### Substitution energy, maximum atomic spin moment and change in volume per atom of point defects in crystals that contain cobalt

The table that follows gathers 10 point defects in crystals that contain cobalt together with their substitution energy, maximum atomic spin moment and change in volume per atom. The values are not measured but calculated, with r2SCAN as implemented in the unnamed code.

```
crystal  crystal structure                      defect  substitution energy (eV)  max. spin moment of an atom (μB)  change in volume (%)
MnCo2Sn            Heusler  Rh-doped, cell of 32 atoms                    -0.863                               3.5                  1.27
MnCo2Si            Heusler  Ga-doped, cell of 32 atoms                     0.946                               3.2                  0.51
AlFeCo2            Heusler  Sn-doped, cell of 32 atoms                     1.432                               3.0                  2.11
Al2CoAg             P4/mmm  Zn-doped, cell of 32 atoms                     0.609                               0.8                 -0.17
NbAlCo2            Heusler  Ni-doped, cell of 32 atoms                    -0.051                               1.3                  0.36
Co2Si                 Pnma  Ni-doped, cell of 24 atoms                    -0.351                               1.1                  0.23
FeCo2Si            Heusler  Pb-doped, cell of 32 atoms                     3.583                               3.2                  3.54
TaAlCo2            Heusler  Hg-doped, cell of 32 atoms                     2.629                               1.1                  1.06
TaCo2          cubic Laves  Ir-doped, cell of 24 atoms                    -0.681                               1.6                  1.72
FeCo3               P4/mmm  Ru-doped, cell of 32 atoms                     0.663                               2.9                  1.23
```

No crystal in the table exceeds Rh-doped MnCo2Sn in maximum atomic spin moment (3.5 μB), and none falls below Zn-doped Al2CoAg (0.8 μB). Looking down the table, I see that the crystals with a larger change in volume per atom mostly show a larger maximum atomic spin moment too. I note an exception in Ir-doped TaCo2 and Ga-doped MnCo2Si. Although Ir-doped TaCo2 has a larger change in volume per atom (1.72 %) than Ga-doped MnCo2Si (0.51 %), its maximum atomic spin moment of 1.6 μB is smaller than the 3.2 μB found for Ga-doped MnCo2Si. A further exception concerns Sn-doped AlFeCo2 and Rh-doped MnCo2Sn: Sn-doped AlFeCo2 has the larger change in volume per atom (2.11 % against 1.27 %), yet its maximum atomic spin moment of 3.0 μB is smaller than the 3.5 μB of Rh-doped MnCo2Sn. I have separated the 3 crystals that contain iron from the rest. Their mean maximum atomic spin moment is 3.0 μB, against 1.8 μB for the others.

The defect energies here assume that any atom added or removed is exchanged with its pure element. The defects themselves are neutral.